The maximum atomic spin moments of 7 crystals of space group C2/m appear in the table that follows. They come from calculations with PBEsol, carried out in SIESTA 5.4.2. Before these calculations were made, each structure was relaxed using r2SCAN. We should add that the mean atomic mass comes from the formula of each crystal rather than from the calculations.

```
crystal     mean atomic mass (u)  max. spin moment of an atom (μB)
CaFeBrO2                   41.56                               3.9
AlNi2Cu3O6                 35.92                               0.8
Cu2As2O7                   35.36                               0.0
Co2As2O7                   34.52                               2.6
Al2NiCu3O6                 33.27                               0.9
CaFeClO2                   32.67                               3.9
NaNiO2                     28.42                               0.7
```

In this table there is no clear relation between the mean atomic mass and the maximum atomic spin moment. Of the crystals listed, 3 contain copper. Their mean maximum atomic spin moment is 0.6 μB, against 2.8 μB for the others.